The change in volume per atom, distance to the site's neighbours and substitution energy of 11 point defects in crystals that contain aluminium appear in the table that follows. They come from calculations with PBEsol, carried out in VASP.

| crystal | crystal structure | defect | change in volume (%) | mean distance to neighbours (Å) | substitution energy (eV) |
|---|---|---|---|---|---|
| AlB2 | P6/mmm | Fe-doped, cell of 24 atoms | -2.5 | 2.33 | -0.221 |
| AlGa2As2N | Imm2 | Zn-doped, cell of 30 atoms | -0.2 | 2.36 | 0.558 |
| Sc3AlN4 | R-3m | Ge-doped, cell of 32 atoms | 0.1 | 2.10 | 2.890 |
| AlInS3 | R-3 | Si-doped, cell of 30 atoms | 0.1 | 2.37 | 2.222 |
| Al2In4PN5 | Cm | Zn-doped, cell of 24 atoms | 0.2 | 2.08 | 2.100 |
| Al2AsP | R3m | Se-doped, cell of 28 atoms | 0.5 | 2.55 | 0.519 |
| Al2CuPt | P4mm | Au-doped, cell of 32 atoms | 0.5 | 2.74 | 0.962 |
| Ti4AlSbC2 | P-6m2 | Sn-doped, cell of 32 atoms | 0.7 | 3.01 | -0.623 |
| Al2O3 | C2/m | N-doped, cell of 30 atoms | 0.9 | 1.85 | 5.116 |
| Sc3Al2N5 | R-3m | Sn-doped, cell of 40 atoms | 1.8 | 2.17 | 3.429 |
| AlGa3P2N2 | P3m1 | S-doped, cell of 32 atoms | 4.3 | 2.42 | -0.072 |

The change in volume per atom is largest for S-doped AlGa3P2N2 (4.3 %) and smallest for Fe-doped AlB2 (-2.5 %). Setting the change in volume per atom against the substitution energy, we find no consistent pattern in these crystals. The 3 crystals that contain phosphorus have a mean change in volume per atom of 1.7 %, while the others average 0.2 %.